The minimum direct gap and ionisation energy of films with (001) faces

Set out below are the minimum direct gap and ionisation energy of 9 films with (001) faces. Every value was calculated with GPAW, using LDA. The geometries used here are those obtained from an earlier relaxation with r2SCAN.

```
crystal       crystal structure             film  minimum direct gap (eV)  ionisation energy (eV)
CdCl2(001)                 Pnnm            9.7 Å                    2.239                    7.55
CsClO4(001)               F-43m           12.1 Å                    5.439                    7.27
MgC2(001)                I4/mmm            8.4 Å                    2.573                    7.03
TiO2(001)                  Pbcn            7.3 Å                    2.103                    6.98
PbF2(001)                  Pnma            7.6 Å                    4.543                    6.54
MgS(001)              rock salt           15.5 Å                    2.877                    5.84
MgHf2O5(001)               Cmcm           15.5 Å                    3.853                    5.75
AlN(001)              rock salt           14.2 Å                    3.466                    5.03
Si3Sn(001)                 Cmcm  6.0 Å, H-capped                    1.367                    4.91
```

At 7.55 eV, the ionisation energy of CdCl2(001) is the highest in the table, whereas that of Si3Sn(001), at 4.91 eV, is the lowest. No evident connection between the minimum direct gap and the ionisation energy emerges from these values.